The table below lists the electron affinity, band gap and ionisation energy of 8 films that contain oxygen, calculated with PBEsol+U in VASP 6.6.1. The crystal structures were relaxed beforehand with PBEsol.

```
crystal        crystal structure                     film  electron affinity (eV)  band gap (eV)  ionisation energy (eV)
TiO2(001)               I4_1/amd                   19.1 Å                   4.420           1.72                     6.1
CdGeSnO4(010)                  –  10 Å, Ge at the surface                   4.522           1.51                     6.0
Li2TiO3(010)                Immm                    5.9 Å                   3.425           1.44                     4.9
MgCdSnO4(010)                  –  10 Å, Mg at the surface                   5.157           1.36                     6.5
MgZnO2(11-20)               R-3m                    9.0 Å                   3.618           1.36                     5.0
NiO(101)                P4_2/mmc                    9.7 Å                   4.873           1.26                     6.1
ZnCdSnO4(010)                  –  10 Å, Zn at the surface                   5.679           1.11                     6.8
Cd2SnO4(010)                   –  10 Å, Cd at the surface                   5.263           0.70                     6.0
```

The largest electron affinity in the table belongs to ZnCdSnO4(010), at 5.679 eV. The smallest belongs to Li2TiO3(010), at 3.425 eV. Crystals with a higher ionisation energy tend to have a larger electron affinity as well. The tendency does not hold for TiO2(001) and Cd2SnO4(010). Although the ionisation energy of TiO2(001) is higher (6.1 eV, compared with 6.0 eV), its electron affinity of 4.420 eV is smaller than the 5.263 eV of Cd2SnO4(010). Averaged over the 4 crystals that contain cadmium, the electron affinity is 5.155 eV. For the others the average is 4.084 eV.